For this table I ran MACE 0.3.16 with MACE-MPA-0+D3(BJ) on 6 crystals of space group Fmm2 and took their lattice parameter a, Poisson's ratio and Young's modulus from the output.

| crystal | a (Å) | Poisson's ratio | Young's modulus (GPa) |
|---|---|---|---|
| ZrHf2TiBr4N4 | 7.0150 | 0.22 | 73 |
| Sc7AlN8 | 7.3145 | 0.31 | 200 |
| Cu2WSe2S2 | 7.5995 | 0.19 | 53 |
| BaZrHfSnO6 | 8.3858 | 0.31 | 165 |
| Zn2Cd2TeSe3 | 8.4268 | 0.35 | 46 |
| Zn2Cd2Te3Se | 8.7346 | 0.35 | 42 |

The spread in Young's modulus is set by Sc7AlN8, at 200 GPa, and Zn2Cd2Te3Se, at 42 GPa. As far as I can see, lattice parameter a tends to drop as Young's modulus rises in this set. Sc7AlN8 and ZrHf2TiBr4N4 don't fit the trend. Although Sc7AlN8 has the higher Young's modulus (200 GPa versus 73 GPa), its lattice parameter a is larger: 7.3145 Å against 7.0150 Å.

Keep in mind that a calculation like this does not show whether each crystal can be made, and a few exist only on paper.